The table below lists the work function, density of states near the Fermi level and maximum atomic spin moment of 7 films with (010) faces, all calculated with PBE in SIESTA 5.4.2. All calculations start from crystal structures that PBEsol has already relaxed.

\begin{tabular}{lrrrrr}
\hline
crystal & crystal structure & film & work function (eV) & DOS within 0.2 eV of the Fermi level (states/eV per atom) & max. spin moment of an atom (μB) \\
\hline
CoNiB(010) & Ima2 & 4.9 Å & 3.9 & 1.1 & 1.27 \\
ScMnNi2P2(010) & Pmc2\_1 & 13.7 Å & 2.7 & 0.7 & 3.00 \\
TiNbO4(010) & Pnc2 & 4.7 Å & 4.3 & 0.5 & 0.00 \\
NaMnH4(010) & Cmmm & 6.8 Å & 4.3 & 0.2 & 2.84 \\
FeCoB(010) & Ima2 & 10.0 Å & 3.4 & 0.8 & 2.79 \\
TiVO4(010) & Pc & 13.7 Å & 5.3 & 0.3 & 1.28 \\
Mn2Fe3Ni5B10(010) & – & 7 Å, Mn at the surface & 4.3 & 0.5 & 3.10 \\
\hline
\end{tabular}

Mn2Fe3Ni5B10(010) has the largest maximum atomic spin moment in the table, 3.10 μB, while TiNbO4(010) has the smallest, 0.00 μB. We find no obvious pattern linking the maximum atomic spin moment to the work function across the table.